## Crystals that contain germanium: maximum atomic spin moments

Below are the maximum atomic spin moments of 6 crystals that contain germanium. They come from N12 calculations in VASP. The structures come from an earlier relaxation with r2SCAN. The column for mean atomic mass is derived from the formula rather than calculated. Calculations of this kind cannot confirm that each crystal can be made. Some of them exist only on paper.

```
crystal     structure  max. spin moment of an atom (μB)  mean atomic mass (u)
Fe2SiGe          P2_1                             0.939                  53.1
CrCoGe       P6_3/mmc                             1.917                  61.2
MnCrCo2Ge2      P-3m1                             2.688                  61.7
FeCoRuGe        F-43m                             2.718                  72.1
FeCoRuGe         P3m1                             2.757                  72.1
MnCoGe       P6_3/mmc                             2.774                  62.2
```

The maximum atomic spin moment ranges from 0.939 μB for Fe2SiGe to 2.774 μB for MnCoGe. Mean atomic mass and maximum atomic spin moment mostly rise together. A higher mean atomic mass usually comes with a larger maximum atomic spin moment.

FeCoRuGe (F-43m) and MnCoGe go against this trend. The mean atomic mass of FeCoRuGe (F-43m) is higher (72.1 u against 62.2 u). Yet its maximum atomic spin moment is smaller: 2.718 μB against 2.774 μB. CrCoGe and MnCrCo2Ge2 have nearly the same mean atomic mass, 61.2 u and 61.7 u. Their maximum atomic spin moments differ clearly: 1.917 μB and 2.688 μB.